# Values of band gaps across crystals of space group Pnnm

Calculations with LAK in VASP 6.6.1 give the band gaps of 9 crystals of space group Pnnm, collected in the table. These calculations start from structures relaxed with r2SCAN. The column of mean atomic mass is derived from the formula alone.

| crystal | band gap (eV) | mean atomic mass (u) |
|---|---|---|
| Bi2SO2 | 1.5 | 96.40 |
| CaCl2 | 6.1 | 36.99 |
| PtO2 | 0.9 | 75.69 |
| Co2C | 0.0 | 43.29 |
| AlS | 2.4 | 29.52 |
| RuSb2 | 0.3 | 114.86 |
| PdSi2 | 0.0 | 54.20 |
| OsP2 | 1.0 | 84.06 |
| PtSi2 | 0.0 | 83.75 |

Knowing the band gap of a crystal in this table says little about its mean atomic mass.